Germanium-doped crystals compared by substitution energy, distance to the site's neighbours, maximum gap near the Fermi level and change in volume per atom

The table lists the substitution energy, distance to the site's neighbours, maximum gap near the Fermi level and change in volume per atom of 14 germanium-doped crystals, calculated with r2SCAN in the unnamed plane-wave code.

```
crystal	crystal structure	defect	substitution energy (eV)	mean distance to neighbours (Å)	max. gap near the Fermi level (eV)	change in volume (%)
MgSiO3	C2/c	Ge-doped, cell of 60 atoms	3.621	1.756	5.2	0.7
MnCN2	R-3m	Ge-doped, cell of 32 atoms	4.863	1.785	0.7	5.2
Ca2In2O5	Ima2	Ge-doped, cell of 36 atoms	0.612	1.794	1.5	-0.5
GaAlN2	Cm	Ge-doped, cell of 36 atoms	3.177	1.905	3.3	1.1
ScGa2InO6	R3	Ge-doped, cell of 40 atoms	7.260	1.992	3.1	-0.2
AlGaO3	R3c	Ge-doped, cell of 40 atoms	6.835	2.040	3.9	2.2
SiC	P3m1	Ge-doped, cell of 70 atoms	4.612	2.175	1.8	2.3
BiPO5	Cc	Ge-doped, cell of 42 atoms	1.749	2.295	1.7	-1.7
BaTiO3	P4mm	Ge-doped, cell of 30 atoms	9.409	2.412	1.4	10.9
ZnCuAgSnSe4	I-4	Ge-doped, cell of 32 atoms	0.443	2.425	0.4	-1.4
Ga4SbAsP2	Amm2	Ge-doped, cell of 32 atoms	1.117	2.453	0.5	0.0
Al2In2AsP3	Pmm2	Ge-doped, cell of 32 atoms	2.405	2.471	1.2	0.8
MgAlInSe4	I-4	Ge-doped, cell of 56 atoms	2.857	2.534	1.6	0.4
CaO	rock salt	Ge-doped, cell of 54 atoms	10.744	2.653	1.5	3.5
```

Ge-doped BaTiO3 has the largest change in volume per atom in the table, 10.9 %, and Ge-doped BiPO5 the smallest, -1.7 %. The change in volume per atom mostly rises with the substitution energy: a higher substitution energy tends to come with a larger change in volume per atom. The trend fails for Ge-doped ScGa2InO6 against Ge-doped GaAlN2. With the higher substitution energy (7.260 eV against 3.177 eV), Ge-doped ScGa2InO6 has the smaller change in volume per atom (-0.2 % against 1.1 %).